## Bulk modulus, volume per atom and Young's modulus in a set of crystals of three elements

We used GPAW with PBE to calculate the bulk modulus, volume per atom and Young's modulus of 7 crystals of three elements. The table shows what came out.

<table>
<tr><th>crystal</th><th>structure</th><th>bulk modulus (GPa)</th><th>volume per atom (Å³)</th><th>Young's modulus (GPa)</th></tr>
<tr><td>HfSn3C4</td><td>P-43m</td><td>129.0</td><td>16.39</td><td>169</td></tr>
<tr><td>Cu2IBr</td><td>Pmc2_1</td><td>39.7</td><td>26.09</td><td>35</td></tr>
<tr><td>HfNiGe</td><td>half-Heusler</td><td>145.1</td><td>16.83</td><td>209</td></tr>
<tr><td>AlAgO2</td><td>R-3m</td><td>154.3</td><td>11.44</td><td>161</td></tr>
<tr><td>Al2SbAs</td><td>R3m</td><td>56.5</td><td>26.75</td><td>83</td></tr>
<tr><td>Zr3Te2S</td><td>R32</td><td>102.0</td><td>22.08</td><td>149</td></tr>
<tr><td>Ti2N2O</td><td>Cmc2_1</td><td>99.4</td><td>16.70</td><td>79</td></tr>
</table>

Most of the time, the crystals whose bulk modulus is higher are also the ones whose Young's modulus is higher. One case that goes against this is AlAgO2 compared with HfSn3C4. With a bulk modulus of 154.3 GPa against 129.0 GPa, AlAgO2 has the higher bulk modulus, but its Young's modulus of 161 GPa is lower than the 169 GPa of HfSn3C4. The highest Young's modulus we found belongs to HfNiGe, at 209 GPa. The lowest belongs to Cu2IBr, at 35 GPa.